Listed here are 9 point defects in crystals that contain molybdenum together with their density of states near the Fermi level and distance to the site's neighbours, as calculated in VASP 6.6.1 at the PBEsol level.

| crystal | crystal structure | defect | DOS within 0.4 eV of the Fermi level (states/eV per atom) | mean distance to neighbours (Å) |
|---|---|---|---|---|
| IrMo3 | Pm-3n | Ni-doped, cell of 32 atoms | 1.060 | 2.7101 |
| TiTa3Mo4 | Cmm2 | 12.5% Hf | 0.952 | 2.9967 |
| MoN | P6_3/mmc | F-doped, cell of 32 atoms | 0.460 | 2.3436 |
| Mo2C | Pbcn | Si-doped, cell of 24 atoms | 0.595 | 2.3238 |
| ReMoTe2S2 | Imm2 | 25% As | 0.313 | 2.6231 |
| MoSiC2 | P-4m2 | 25% B | 0.571 | 2.0690 |
| Co4WMo | F-43m | 25% Mn | 1.305 | 2.3095 |
| NbAlMo2 | Ama2 | 12.5% Ti | 0.673 | 2.8928 |
| Mo2As3P | Cm | 16.7% Si | 0.332 | 2.7156 |

Knowing the distance to the site's neighbours of a crystal in this set gives little indication of its density of states near the Fermi level. The density of states near the Fermi level is highest for Co4WMo with 25% Mn, at 1.305 states/eV per atom, and lowest for ReMoTe2S2 with 25% As, at 0.313 states/eV per atom. With nearly identical distance to the site's neighbours (2.3436 Å for F-doped MoN, 2.3095 Å for Co4WMo with 25% Mn), the two crystals still show a clear difference in density of states near the Fermi level: 0.460 states/eV per atom and 1.305 states/eV per atom respectively.